## Results for crystals that contain aluminium: minimum optical phonon frequency, density, maximum zone-centre phonon frequency without LO shift and band gap

Calculated with PBE in the unnamed plane-wave code, the minimum optical phonon frequency, density, maximum zone-centre phonon frequency without LO shift and band gap of 10 crystals that contain aluminium are collected in the table below.

| crystal | structure | min. optical phonon at Γ (cm⁻¹) | density (g/cm³) | max. phonon at Γ, no LO shift (cm⁻¹) | band gap (eV) |
|---|---|---|---|---|---|
| Sr4TaNbAl2O12 | I4/mmm | -149.37 | 5.86 | 924 | 0.8 |
| AlGaPN | P3m1 | 75.76 | 3.75 | 682 | 0.0 |
| Al4As2PN | Cm | 76.71 | 3.32 | 615 | 0.0 |
| Al2Os | I4/mmm | 242.76 | 9.60 | 455 | 0.3 |
| Cs2AlCuBr6 | Fm-3m | -55.87 | 4.57 | 230 | 0.0 |
| AlAs | wurtzite | 70.86 | 3.60 | 349 | 1.7 |
| AlGa2P3 | Imm2 | 101.28 | 3.44 | 424 | 1.7 |
| Al2Ga2SbAs3 | R3m | 42.78 | 4.46 | 352 | 0.0 |
| LaAl3Hg | I4mm | 42.74 | 6.32 | 330 | 0.0 |
| Lu2ScAlO6 | P-6m2 | 71.05 | 6.87 | 785 | 2.9 |

With 9.60 g/cm³, Al2Os has the highest density listed, while Al4As2PN has the lowest at 3.32 g/cm³. Minimum optical phonon frequency shows no clear dependence on density here. Of the crystals in the table, 3 contain phosphorus. Their mean density is 3.50 g/cm³, while the remaining ones average 5.90 g/cm³.

As is usual for PBE, the band gaps here are likely smaller than measured ones. Where the table gives a negative phonon frequency, the frequency is in fact imaginary. This means the structure is not stable in this form.